### Computed band gaps for a set of crystals that contain indium

The table holds band gaps for 9 crystals that contain indium. The values come from PW91 calculations run in GPAW. The geometries come from a prior relaxation with PBEsol. Mean atomic mass comes from the formula alone, not from the calculations.

| crystal | band gap (eV) | mean atomic mass (u) |
|---|---|---|
| Ga2InSb3 (Cm) | 0.00 | 103 |
| Ga2InAs2P (I-4m2) | 0.42 | 73 |
| Ga2In4As5P (Cm) | 0.00 | 84 |
| GaIn3P4 (P-43m) | 0.83 | 67 |
| Sc2InN3 (P-3m1) | 1.05 | 41 |
| AlGa2In3N6 (P3m1) | 0.21 | 50 |
| Ga5InAs6 (Cm) | 0.24 | 76 |
| AlInP2 (P3m1) | 1.48 | 51 |
| MgGaInO4 (R3m) | 2.18 | 39 |

On the whole, as band gap rises, mean atomic mass falls, with some departures. Ga2InAs2P and AlGa2In3N6 do not fit. The band gap is larger for Ga2InAs2P (0.42 eV against 0.21 eV), while the mean atomic mass of Ga2InAs2P is higher (73 u against 50 u).